This table records the Debye temperature, effective electron mass and minimum direct gap obtained for 6 crystals that contain oxygen. All values were calculated with PBE in CP2K.

```
crystal            elastic Debye temperature (K)  electron mass (mₑ)  minimum direct gap (eV)
YAlO3 (R3m)                                598.6               0.409                    3.894
YNbGe2O8 (I-4)                             517.4               1.443                    2.797
Sr2ScTaO6 (C2/m)                           494.2               0.649                    3.398
BaSrHf2O6 (Fm-3m)                          493.6               0.468                    3.647
PbSbAsO6 (P312)                            364.2               0.347                    2.115
Ti2GeO6 (C2)                               286.2               1.813                    3.721
```

YAlO3 had the highest Debye temperature in the table (598.6 K), and Ti2GeO6 had the lowest Debye temperature (286.2 K). Comparing Debye temperature with effective electron mass for these crystals gave no clear tendency in either direction.